We ran WC calculations in GPAW 26.7.0 for 13 crystals of two elements. The table shows the resulting band gaps. The structures used here come from an earlier relaxation with HSE06, which is another method. Note the difference: the mean atomic mass is not computed. It is fixed by the formula.

| crystal | band gap (eV) | mean atomic mass (u) |
|---|---|---|
| PbTe (rock salt) | 0.67 | 167.4 |
| Ga2Te3 (Cc) | 0.65 | 104.4 |
| GeTe (R3m) | 0.47 | 100.1 |
| MgTe (P4_2/mnm) | 2.20 | 76.0 |
| Ga2Se3 (Cc) | 1.04 | 75.3 |
| HfO2 (P2_1/c) | 3.89 | 70.2 |
| HfO2 (P4_2/nmc) | 4.62 | 70.2 |
| In2O3 (R-3c) | 1.15 | 55.5 |
| MgSe (P4_2/mnm) | 2.39 | 51.6 |
| MgS (P4_2/mnm) | 3.16 | 28.2 |
| Mg2C (antifluorite) | 0.71 | 20.2 |
| SiN2 (Pa-3) | 5.28 | 18.7 |
| BeO (P4_2/mnm) | 7.26 | 12.5 |

Of all crystals in the table, BeO has the largest band gap (7.26 eV). GeTe has the smallest band gap (0.47 eV). Crystals with a higher mean atomic mass tend to have a smaller band gap.

Compare HfO2 (P2_1/c) (mean atomic mass 70.2 u, band gap 3.89 eV) with Mg2C (mean atomic mass 20.2 u, band gap 0.71 eV). HfO2 (P2_1/c) has the higher mean atomic mass, yet the larger band gap. Down one group, with all else fixed: MgS 3.16 eV, MgSe 2.39 eV, MgTe 2.20 eV. The band gap decreases at each step. 4 crystals in the table contain oxygen. Their mean band gap is 4.23 eV. For the others, the mean is 1.84 eV.